**Computed elastic constant C13, elastic constant C12 and Poisson's ratio of crystals that contain silver**

For 10 crystals that contain silver, the table gives the elastic constant C13, elastic constant C12 and Poisson's ratio calculated with MACE-MPA-0 in MACE.

| crystal | C13 (GPa) | C12 (GPa) | Poisson's ratio |
|---|---|---|---|
| TiAl2Ag (P4/mmm) | 93.53 | 72.7 | 0.254 |
| Li4ZnAg2Si (R3m) | 17.81 | 29.2 | 0.278 |
| AlCoAg (I4mm) | 103.67 | 72.7 | 0.312 |
| CoAg (P4/nmm) | 94.65 | 56.7 | 0.337 |
| Ag4TeSe5 (I4/m) | 34.65 | 31.9 | 0.342 |
| In3NiAg (P3m1) | 50.92 | 61.1 | 0.349 |
| Sc4Cu3AgO8 (R-3m) | 88.17 | 72.4 | 0.364 |
| YAgPt2O4 (I4/mmm) | 93.67 | 169.5 | 0.385 |
| InAgPb2 (P-6m2) | 29.38 | 35.6 | 0.422 |
| AgSn3 (P-6m2) | 47.29 | 49.0 | 0.466 |

The table shows a tendency for a higher elastic constant C12 to go along with a higher elastic constant C13. Compared with CoAg, TiAl2Ag has the higher elastic constant C12 (72.7 GPa against 56.7 GPa), yet its elastic constant C13, at 93.53 GPa against 94.65 GPa, is lower. Of all entries, AlCoAg has the highest elastic constant C13, at 103.67 GPa, and Li4ZnAg2Si the lowest, at 17.81 GPa.